# A table of crystals that contain oxygen: elastic constant C13, mean nearest-neighbour distance, minimum direct gap and electronic permittivity

The table below lists the elastic constant C13, mean nearest-neighbour distance, minimum direct gap and electronic permittivity of 16 crystals that contain oxygen, all calculated with PBEsol in VASP 6.6.1.

| crystal | C13 (GPa) | mean nearest-neighbour distance (Å) | minimum direct gap (eV) | electronic relative permittivity |
|---|---|---|---|---|
| Na3AgO2 (R-3m) | 29.48 | 2.084 | 1.6 | 3.66 |
| In2MoO6 (P-31m) | 142.67 | 1.978 | 2.1 | 7.04 |
| KNa2AgO2 (I4mm) | 33.97 | 2.197 | 2.3 | 3.48 |
| TlTcO4 (I4_1/a) | 18.82 | 1.902 | 2.3 | 4.31 |
| Li8SnO6 (P6_3cm) | 43.69 | 1.950 | 2.3 | 3.25 |
| CsCdAs3O6 (R3) | 16.39 | 1.907 | 2.6 | 3.74 |
| BaHgO2 (R-3m) | 44.71 | 2.149 | 2.7 | 3.73 |
| TiSi2SnO8 (I-4m2) | 155.19 | 1.701 | 3.0 | 4.79 |
| Sc3BiO6 (R3) | 102.06 | 2.092 | 3.0 | 5.62 |
| MgHfZnSnO6 (R3) | 114.28 | 2.014 | 3.2 | 4.34 |
| ZrCdO3 (R-3) | 95.98 | 2.085 | 3.3 | 4.89 |
| K3Mo2ClO7 (P6_3/mmc) | 18.11 | 2.120 | 3.3 | 2.97 |
| HfZnO3 (R3c) | 129.28 | 2.003 | 3.5 | 4.76 |
| CdCO3 (R-3c) | 78.94 | 1.495 | 3.7 | 3.39 |
| Al3InO6 (R-3) | 75.47 | 1.890 | 3.8 | 3.43 |
| ZrCO4 (I4_1/amd) | 161.93 | 1.525 | 4.5 | 4.56 |

Of all the crystals here, ZrCO4 has the highest elastic constant C13, at 161.93 GPa, and CsCdAs3O6 the lowest elastic constant C13, at 16.39 GPa. On the whole, crystals with a higher elastic constant C13 also have a higher electronic permittivity, though the rule is not strict. The trend is not without exceptions. The elastic constant C13 of CdCO3 is higher than that of TlTcO4, 78.94 GPa compared with 18.82 GPa, but the electronic permittivity of CdCO3 is lower: 3.39 against 4.31.